## Crystals of space group C2/m that contain nitrogen compared by band gaps

Using VASP with PW91, we computed the band gaps of 7 crystals of space group C2/m that contain nitrogen. The table summarizes the results. All crystal structures used here come from an earlier relaxation with PBEsol. No calculation is needed for the mean atomic mass, which the formula fixes. As is usual for PW91, the calculated band gaps are likely smaller than measured ones.

| crystal | band gap (eV) | mean atomic mass (u) |
|---|---|---|
| ScAlN2 | 0.766 | 24.99 |
| HfMo2N3 | 0.000 | 68.74 |
| Lu3InN4 | 1.220 | 86.97 |
| HfTi2Nb3N6 | 0.000 | 53.08 |
| GaIn3N4 | 0.374 | 58.78 |
| AlIn3N4 | 0.764 | 53.43 |
| Ti2CrN3 | 0.000 | 31.63 |

Comparing band gap with mean atomic mass across the table reveals no clear pattern. For ScAlN2 and AlIn3N4, the band gap barely differs (0.766 eV, 0.764 eV), while the mean atomic mass does (24.99 u, 53.43 u). For the 3 crystals that contain indium, the mean band gap is 0.786 eV, compared with 0.192 eV for all other entries.